Table of elastic constant C12, density and elastic constant C11 for crystals of space group Fm-3m

This report covers 16 crystals of space group Fm-3m. Their elastic constant C12, density and elastic constant C11 were obtained from SevenNet-l3i5 calculations carried out with SevenNet 0.13.0. The mean atomic mass is not a calculated property here. It is taken straight from the composition given by the formula.

\begin{tabular}{lrrrr}
\hline
crystal & C12 (GPa) & density (g/cm³) & mean atomic mass (u) & C11 (GPa) \\
\hline
Ag3Sn & 82.5 & 9.33 & 110.58 & 68.9 \\
MnFePd6 & 141.7 & 10.48 & 93.66 & 226.3 \\
AlMo3 & 201.6 & 8.43 & 78.71 & 268.2 \\
Cs2ReCl6 & 7.0 & 3.67 & 73.86 & 11.7 \\
Cs2TaCl6 & 7.6 & 3.61 & 73.27 & 11.7 \\
LiRePb2O6 & 69.8 & 9.03 & 70.35 & 94.4 \\
Y6Al2N & 71.8 & 4.57 & 66.82 & 94.7 \\
TiMoPb2O6 & 177.8 & 8.33 & 65.42 & 169.9 \\
Cs2MoCl6 & 8.6 & 3.22 & 63.83 & 13.9 \\
Rb2WCl6 & 9.4 & 3.47 & 63.05 & 13.6 \\
Ba2ZnWO6 & 107.9 & 7.31 & 61.99 & 151.5 \\
Ba2ScHfO6 & 84.8 & 6.61 & 59.41 & 242.7 \\
Ba2ScZrO6 & 80.9 & 5.54 & 50.68 & 235.6 \\
Rb2CrAgF6 & 33.1 & 4.31 & 44.48 & 59.1 \\
Na2TaNbO6 & 72.2 & 5.41 & 41.58 & 414.2 \\
LaScAl2O6 & 144.9 & 5.32 & 33.38 & 325.5 \\
\hline
\end{tabular}

For Ag3Sn the elastic constant C12 is 82.5 GPa, for Ba2ScZrO6 it is 80.9 GPa, almost the same. Their elastic constant C11, on the other hand, is 68.9 GPa and 235.6 GPa. The elastic constant C12 and the elastic constant C11 broadly move together here. Where the elastic constant C12 is higher, the elastic constant C11 is mostly higher too. An example that breaks the trend is TiMoPb2O6, which has a higher elastic constant C12 than Na2TaNbO6 (177.8 GPa and 72.2 GPa) but an elastic constant C11 that is lower (169.9 GPa and 414.2 GPa). Averaged over the 4 crystals that contain chlorine, the elastic constant C11 is 12.7 GPa. For the remaining crystals the average is 195.9 GPa.